Calculated work function and density of states near the Fermi level of films with (100) faces

I ran PBEsol calculations in GPAW for 9 films with (100) faces, and the table below gives the work function and density of states near the Fermi level that came out of them.

| crystal | crystal structure | film | work function (eV) | DOS within 0.2 eV of the Fermi level (states/eV per atom) |
|---|---|---|---|---|
| CrO2(100) | P4_2/mnm | 11.0 Å | 6.0 | 0.35 |
| PdSe2(100) | Pa-3 | 9.3 Å | 4.8 | 0.41 |
| Hf2Ge2SbP(100) | – | 8 Å, P at the surface | 4.3 | 0.59 |
| Ta3Ga2(100) | – | 10 Å, Ga at the surface | 4.5 | 0.67 |
| HfTiN(100) | Pmn2_1 | 7.8 Å | 3.3 | 0.82 |
| Nb2Al3Ni3(100) | – | 8 Å, Ni at the surface | 4.4 | 1.05 |
| V2SeS(100) | Pmmn | 8.0 Å | 4.3 | 1.09 |
| Zr5Ti3V2(100) | – | 8 Å, V at the surface | 3.5 | 1.22 |
| Ta5Nb(100) | P2/m | 8.5 Å | 3.9 | 1.28 |

The work function and the density of states near the Fermi level broadly run against each other here, so that a larger work function usually comes with a lower density of states near the Fermi level. Not every pair fits, though. V2SeS(100) has a work function of 4.3 eV and HfTiN(100) one of 3.3 eV, so V2SeS(100) is the one with the larger work function, and still its density of states near the Fermi level of 1.09 states/eV per atom is higher than the 0.82 states/eV per atom of HfTiN(100). The work function ranges from 3.3 eV for HfTiN(100) up to 6.0 eV for CrO2(100).